Calculated minimum direct gaps (method PBE, code Quantum ESPRESSO 7.5) are tabulated for 16 crystals that contain zinc. The structures used here come from an earlier relaxation with PBEsol. Mean atomic masses are taken from the chemical formula, not calculated.

```
crystal      structure  minimum direct gap (eV)  mean atomic mass (u)
ZnSO4              I-4                      5.3                 26.91
ZnSiN2          Pna2_1                      3.7                 30.37
MgZnO2              Cm                      2.0                 30.42
MgZnO2            R-3m                      3.0                 30.42
Mg3ZnS4          P-6m2                      1.7                 33.32
Mg3ZnSn2O8        R-3m                      1.4                 35.98
ZnCdSiO4          Imma                      1.2                 38.55
CaZn2P2          P-3m1                      1.1                 46.56
Mg3Zn5Se4S4         Pm                      1.9                 52.75
Zn3CdS4          P-43m                      1.8                 54.60
ZnBeSe2           P3m1                      2.3                 58.08
ZnSe               R3m                      1.4                 72.18
Zn3CdSe4         P-43m                      1.1                 78.05
MgZn4CdTe6          C2                      1.3                 96.99
Zn3CdTe4         P-43m                      1.1                102.37
MgZnCd2Te4        P3m1                      1.0                103.11
```

ZnSO4 has the largest minimum direct gap in the table (5.3 eV), and MgZnCd2Te4 has the smallest minimum direct gap (1.0 eV). Crystals with a higher mean atomic mass tend to have a smaller minimum direct gap. ZnBeSe2 and Mg3ZnSn2O8 do not follow this: ZnBeSe2 has the higher mean atomic mass (58.08 u against 35.98 u), but its minimum direct gap is larger (2.3 eV against 1.4 eV). Crystals that contain cadmium, 6 in total, average 1.2 eV in minimum direct gap. The remaining crystals average 2.4 eV.